## Calculated shear modulus, mean nearest-neighbour distance and band gap of crystals of three elements

Here 7 crystals of three elements are set side by side by their shear modulus, mean nearest-neighbour distance and band gap. Every value was computed with RPBE+D3 using VASP.

```
crystal                    shear modulus (GPa)  mean nearest-neighbour distance (Å)  band gap (eV)
BiBrO (P4/nmm)                            22.4                                 2.65          2.200
Al2SbAs (P-4m2)                           34.2                                 2.55          0.787
SrSnO3 (cubic perovskite)                 84.5                                 2.23          0.868
BiClO (P4/nmm)                            25.0                                 2.60          2.642
InB3N4 (P-43m)                           145.6                                 1.72          3.437
BiIO (P4/nmm)                             19.0                                 2.73          1.510
BaSnO3 (cubic perovskite)                 86.5                                 2.27          0.264
```

There is a general trend linking the two properties. Crystals whose mean nearest-neighbour distance is larger mostly have a shear modulus that is lower. The comparison between BaSnO3 and SrSnO3 breaks the pattern. The mean nearest-neighbour distance is 2.27 Å for BaSnO3 and 2.23 Å for SrSnO3, but the shear modulus of BaSnO3, 86.5 GPa, is higher than the 84.5 GPa found for SrSnO3. BiIO has the lowest shear modulus in the table (19.0 GPa), and InB3N4 the highest (145.6 GPa). The series BiClO 25.0 GPa, BiBrO 22.4 GPa, BiIO 19.0 GPa shows how the shear modulus decreases step by step as one element is swapped for its heavier group neighbours.